## Crystals that contain zinc, with calculated transverse speed of sound and volume per atom

Listed below are 11 crystals that contain zinc together with their transverse speed of sound and volume per atom. The values come from PET-OMAD-S calculations performed in UPET. Unlike the other columns, the mean atomic mass is obtained from the formula rather than from the calculations.

| crystal | mean atomic mass (u) | transverse speed of sound (km/s) | volume per atom (Å³) |
|---|---|---|---|
| ZnSiN2 (P3m1) | 30.37 | 4.4 | 10.464 |
| MgZnW2N4 (Imm2) | 64.17 | 3.7 | 9.726 |
| Li2Zn2AsP (P-4m2) | 41.76 | 3.3 | 16.048 |
| Zn4Se3O (P-43m) | 64.30 | 2.4 | 19.258 |
| V2ZnCdO7 (C2) | 35.61 | 2.3 | 12.910 |
| Zn7Ag (P-6m2) | 70.69 | 2.2 | 14.142 |
| Zn6Te4SeS (C222) | 84.48 | 2.1 | 25.454 |
| ZnCd3Te4 (Pm-3m) | 114.13 | 1.7 | 26.025 |
| ZnHgSe2 (R3m) | 105.98 | 1.7 | 25.443 |
| ZnCd3Hg2Se5S (P3m1) | 102.56 | 1.5 | 26.829 |
| ZnCdHg10Te12 (P1) | 154.79 | 1.2 | 29.582 |

There is a general tendency for the mean atomic mass to decrease as the transverse speed of sound increases, with some departures from it. One departure concerns MgZnW2N4 and V2ZnCdO7. The transverse speed of sound is 3.7 km/s for MgZnW2N4 and 2.3 km/s for V2ZnCdO7, while the mean atomic mass is 64.17 u and 35.61 u respectively, so the mean atomic mass of MgZnW2N4 is higher despite the higher transverse speed of sound.

These results do not indicate whether every crystal listed can be made. Some of them exist only on paper.